**Maximum atomic spin moments of crystals that contain nitrogen**

What follows are the calculated maximum atomic spin moments of 18 crystals that contain nitrogen. The method was HSE06, and the program was VASP. A separate method, PBEsol, was used to relax the structures first. The calculations did not produce the mean atomic mass. It follows from the formula of each crystal.

```
crystal,mean atomic mass (u),max. spin moment of an atom (μB)
TiWCN (P3m1),64,0.788
NiCN2 (Cmcm),25,1.563
Hf2VN3 (P2_1/m),75,2.163
Zr2HfVN4 (Pmm2),58,2.196
Hf2VN3 (P2/m),75,2.226
ZrHfCrN3 (P3m1),61,2.478
TiCrCN (Cm),31,2.536
HfTi2CrN4 (Cmmm),48,2.556
Ti3CrN4 (Pm-3m),31,2.669
ZrCrN2 (P-6m2),43,2.732
TaCrN2 (P4/mmm),65,2.939
Mn3GaN (Pm-3m),50,3.174
Mn3N2 (I4/mmm),39,3.394
Hf3CrN4 (Pm-3m),80,3.491
FeCN2 (Cmcm),24,3.536
Fe2N2O7 (C2/m),23,3.949
MnCN2 (P-6m2),24,4.507
Gd4BiSbN4 (P4/mmm),102,6.827
```

The maximum atomic spin moment spans a range from 0.788 μB for TiWCN to 6.827 μB for Gd4BiSbN4. There is no clear link between the mean atomic mass and the maximum atomic spin moment in these crystals.